The table below gives surface energy, band gap and mean nearest-neighbour distance for 10 films that contain gallium. All values were obtained from LDA calculations carried out in CP2K.

```
crystal         crystal structure    film  surface energy (J/m²)  band gap (eV)  mean nearest-neighbour distance (Å)
GaIn2N3(100)               Cmc2_1  15.6 Å                  1.735            0.5                                 2.00
GaP(110)              zinc blende   9.7 Å                  1.015            0.8                                 2.32
GaInP2(11-20)                 R3m   6.0 Å                  0.927            0.0                                 2.30
GaIn2P3(010)                 Imm2   6.1 Å                  0.901            0.5                                 2.43
Ga2AsP(11-20)                 R3m   3.9 Å                  0.718            1.6                                 2.31
GaAlP2(001)                  Pmmn   7.2 Å                  0.714            0.0                                 2.42
AlGa4Sb5(100)                Imm2   6.5 Å                  0.693            0.0                                 2.62
GaTlAsP(11-20)                R3m   4.1 Å                  0.542            1.2                                 2.39
GaInSbP(11-20)               P3m1   4.2 Å                  0.366            1.3                                 2.41
GaInSeS(100)               Pmn2_1   3.9 Å                  0.330            1.0                                 2.45
```

Among these crystals, GaIn2N3(100) has the highest surface energy, 1.735 J/m², and GaInSeS(100) the lowest, 0.330 J/m². In general, the surface energy is lower where the mean nearest-neighbour distance is larger, with some exceptions.

An example that departs from the trend is GaIn2P3(010). Its mean nearest-neighbour distance of 2.43 Å lies above the 2.39 Å of GaTlAsP(11-20), yet its surface energy is higher: 0.901 J/m² against 0.542 J/m². A further exception is found for AlGa4Sb5(100) and GaInSbP(11-20): AlGa4Sb5(100) has the larger mean nearest-neighbour distance (2.62 Å against 2.41 Å), yet its surface energy of 0.693 J/m² is higher than the value of 0.366 J/m² for GaInSbP(11-20).